The following table holds the defect formation energy and gap between filled and empty levels of 8 oxygen interstitials. The values come from calculations in SIESTA 5.4.2 with PBE.

| crystal | crystal structure | defect | defect formation energy (eV) | gap between filled and empty levels (eV) |
|---|---|---|---|---|
| NiO | R-3m | O interstitial, cell of 29 atoms | 3.137 | 0.7 |
| SiO2 | P6_322 | O interstitial, cell of 37 atoms | 2.773 | 0.0 |
| Zr3PtS8 | R-3m | O interstitial, cell of 25 atoms | 2.012 | 0.0 |
| Si3N4 | P6_3/m | O interstitial, cell of 29 atoms | 1.629 | 3.6 |
| Ba2ZrTiO6 | Fm-3m | O interstitial, cell of 31 atoms | 1.362 | 2.2 |
| MgCdS2 | P3m1 | O interstitial, cell of 37 atoms | −0.500 | 2.0 |
| In5As3P2 | Imm2 | O interstitial, cell of 31 atoms | −1.059 | 0.0 |
| SiGe4Sn3 | Cm | O interstitial, −0.5% biaxial strain in the (11-20) plane, cell of 33 atoms | −2.178 | 0.0 |

No consistent trend connects the gap between filled and empty levels with the defect formation energy here.